# Electron affinity and minimum direct gap of single layers

These are calculated values, not measured ones: electron affinity and minimum direct gap for 12 single layers, computed with WC using GPAW. All geometries come from an earlier relaxation with PBEsol.

```
crystal	electron affinity (eV)	minimum direct gap (eV)
CdBiSe2Cl	4.9	0.7
CdBiS2Cl	4.6	1.2
SnS	3.2	1.3
MoTeSe	3.7	1.3
ZnBi2S4	4.9	1.4
WTeSe	3.3	1.4
PbS	2.9	1.5
CdBi2S4	5.1	1.5
In2SeS	4.4	1.8
CdS	4.5	2.2
Ga2SeS	3.8	2.3
CdBiClO2	3.4	3.2
```

The minimum direct gap does not follow the electron affinity in any clear way across these crystals. CdBiSe2Cl sits at the low end with a minimum direct gap of 0.7 eV, and CdBiClO2 at the high end with 3.2 eV.